**Computed ionisation energy and minimum direct gap for films that contain chlorine**

We calculated the ionisation energy and minimum direct gap of 11 films that contain chlorine with HSE06@PBE, using GPAW, and list them in the following table. All calculations used structures relaxed beforehand with r2SCAN.

| crystal | crystal structure | film | ionisation energy (eV) | minimum direct gap (eV) |
|---|---|---|---|---|
| CsICl2(10-10) | R-3m | 7.2 Å | 6.675 | 3.4 |
| CsGeCl3(11-20) | R3m | 3.9 Å | 6.314 | 4.3 |
| Cs3BrCl2(10-10) | P-3m1 | 8.6 Å | 6.113 | 4.7 |
| BaCSNCl(010) | P2_1/m | 7.0 Å | 6.129 | 5.1 |
| K5Br2Cl3(100) | C2/m | 13.3 Å | 7.320 | 5.1 |
| KCl(110) | rock salt | 13.3 Å | 6.808 | 5.6 |
| SrCl2(110) | fluorite | 22.0 Å | 7.149 | 5.9 |
| CaClF(11-20) | P6_3/mmc | 9.8 Å | 7.583 | 6.4 |
| BaCl2(010) | Pnma | 7.0 Å | 7.973 | 6.4 |
| CaCl2(111) | fluorite | 15.3 Å | 8.290 | 6.7 |
| LaCl3(0001) | P6_3/m | 4.4 Å | 9.246 | 7.3 |

LaCl3(0001) has the highest ionisation energy (9.246 eV) and Cs3BrCl2(10-10) the lowest ionisation energy (6.113 eV). Across the table, a larger minimum direct gap and a higher ionisation energy generally occur together. The trend does not hold for Cs3BrCl2(10-10) and CsICl2(10-10), among others: Cs3BrCl2(10-10) has the larger minimum direct gap of the two (4.7 eV against 3.4 eV) but a lower ionisation energy (6.113 eV against 6.675 eV). The 3 crystals that contain caesium have a mean ionisation energy of 6.367 eV, the others one of 7.562 eV.